Listed here are 12 films with (11-20) faces together with their ionisation energy, band gap and electron affinity. The values come from LDA calculations run in the unnamed plane-wave code.

```json
[
  {"crystal": "SiGe(11-20)", "crystal structure": "P3m1", "film": "6.0 Å, H-capped", "ionisation energy (eV)": 4.80, "band gap (eV)": 1.36, "electron affinity (eV)": 3.4},
  {"crystal": "Al4C3(11-20)", "crystal structure": "R-3m", "film": "5.0 Å", "ionisation energy (eV)": 4.85, "band gap (eV)": 0.23, "electron affinity (eV)": 4.6},
  {"crystal": "GaSb(11-20)", "crystal structure": "wurtzite", "film": "12.8 Å", "ionisation energy (eV)": 4.79, "band gap (eV)": 0.64, "electron affinity (eV)": 4.2},
  {"crystal": "ZnCdTeSe(11-20)", "crystal structure": "R3m", "film": "10.5 Å", "ionisation energy (eV)": 5.43, "band gap (eV)": 1.18, "electron affinity (eV)": 4.3},
  {"crystal": "SiGe3(11-20)", "crystal structure": "R3m", "film": "7.9 Å, H-capped", "ionisation energy (eV)": 4.58, "band gap (eV)": 1.09, "electron affinity (eV)": 3.5},
  {"crystal": "MgSnTeS(11-20)", "crystal structure": "R3m", "film": "6.1 Å", "ionisation energy (eV)": 5.06, "band gap (eV)": 1.37, "electron affinity (eV)": 3.7},
  {"crystal": "BN(11-20)", "crystal structure": "wurtzite", "film": "7.7 Å", "ionisation energy (eV)": 6.86, "band gap (eV)": 3.84, "electron affinity (eV)": 3.0},
  {"crystal": "Li3Sb(11-20)", "crystal structure": "P6_3/mmc", "film": "4.6 Å", "ionisation energy (eV)": 3.62, "band gap (eV)": 0.84, "electron affinity (eV)": 2.8},
  {"crystal": "NaYAsBr(11-20)", "crystal structure": "R3m", "film": "16.5 Å", "ionisation energy (eV)": 4.42, "band gap (eV)": 1.46, "electron affinity (eV)": 3.0},
  {"crystal": "Na2BrCl(11-20)", "crystal structure": "R-3m", "film": "11.9 Å", "ionisation energy (eV)": 6.23, "band gap (eV)": 3.89, "electron affinity (eV)": 2.3},
  {"crystal": "In4As3N(11-20)", "crystal structure": "R3m", "film": "10.2 Å", "ionisation energy (eV)": 5.11, "band gap (eV)": 0.34, "electron affinity (eV)": 4.8},
  {"crystal": "Be2Cd2HgTe5(11-20)", "crystal structure": "R3m", "film": "6.4 Å", "ionisation energy (eV)": 5.44, "band gap (eV)": 1.25, "electron affinity (eV)": 4.2}
]
```

At 3.89 eV, the band gap of Na2BrCl(11-20) is the largest in the set. At the other end is Al4C3(11-20), with 0.23 eV. On the whole, the band gap and the electron affinity move in opposite directions: a larger band gap mostly goes with a smaller electron affinity. The trend does not hold for MgSnTeS(11-20) and Li3Sb(11-20). Although MgSnTeS(11-20) has a larger band gap (1.37 eV versus 0.84 eV), its electron affinity is larger, at 3.7 eV compared with 2.8 eV.